The following table contains the calculated band gap, minimum optical phonon frequency and maximum zone-centre phonon frequency without LO shift for 6 crystals of four elements. All values were obtained with AM05 in VASP.

```json
[
  {"crystal": "CsLiCrO4", "structure": "F-43m", "band gap (eV)": 2.8, "min. optical phonon at Γ (cm⁻¹)": -34, "max. phonon at Γ, no LO shift (cm⁻¹)": 951},
  {"crystal": "TiGe2SnO6", "structure": "P4/mmm", "band gap (eV)": 1.5, "min. optical phonon at Γ (cm⁻¹)": -246, "max. phonon at Γ, no LO shift (cm⁻¹)": 807},
  {"crystal": "Mg2AlCuSe4", "structure": "I-42m", "band gap (eV)": 1.4, "min. optical phonon at Γ (cm⁻¹)": 63, "max. phonon at Γ, no LO shift (cm⁻¹)": 341},
  {"crystal": "Ga3CuP2Te2", "structure": "P-4m2", "band gap (eV)": 0.3, "min. optical phonon at Γ (cm⁻¹)": 51, "max. phonon at Γ, no LO shift (cm⁻¹)": 339},
  {"crystal": "TiAlWMo", "structure": "F-43m", "band gap (eV)": 0.0, "min. optical phonon at Γ (cm⁻¹)": 134, "max. phonon at Γ, no LO shift (cm⁻¹)": 342},
  {"crystal": "TiAlNiCu", "structure": "F-43m", "band gap (eV)": 0.0, "min. optical phonon at Γ (cm⁻¹)": 137, "max. phonon at Γ, no LO shift (cm⁻¹)": 316}
]
```

The minimum optical phonon frequency tended to be lower where the band gap was larger, with some exceptions. An exception was CsLiCrO4, whose band gap of 2.8 eV exceeded the 1.5 eV of TiGe2SnO6, while its minimum optical phonon frequency of -34 cm⁻¹ was higher than the -246 cm⁻¹ of TiGe2SnO6.

The table reports imaginary phonon frequencies with a negative sign. A structure with any such frequency was taken to be unstable in that form.